Table of band gap, electron affinity and ionisation energy for single layers

Each of the 6 single layers in this table has its band gap, electron affinity and ionisation energy given, calculated with r2SCAN+rVV10 in the unnamed code. The geometries come from an earlier relaxation with r2SCAN+D3(BJ), not from the method used for the values.

| crystal | band gap (eV) | electron affinity (eV) | ionisation energy (eV) |
|---|---|---|---|
| Hf3SnSe2S6 | 0.32 | 6.261 | 6.58 |
| VMoO5 | 0.78 | 5.500 | 6.28 |
| Bi4Sb2Te9 | 1.01 | 4.329 | 5.34 |
| Au2SO4 | 2.10 | 3.893 | 5.99 |
| WMoTe4 | 1.17 | 3.816 | 4.98 |
| As2Se3 | 2.06 | 3.640 | 5.70 |

The band gap ranges from 0.32 eV for Hf3SnSe2S6 up to 2.10 eV for Au2SO4. Crystals with a larger electron affinity mostly have a smaller band gap. WMoTe4 and Au2SO4 are one counterexample. The electron affinity of Au2SO4 (3.893 eV) is larger than that of WMoTe4 (3.816 eV), but the band gap of Au2SO4 (2.10 eV) is larger than that of WMoTe4 (1.17 eV).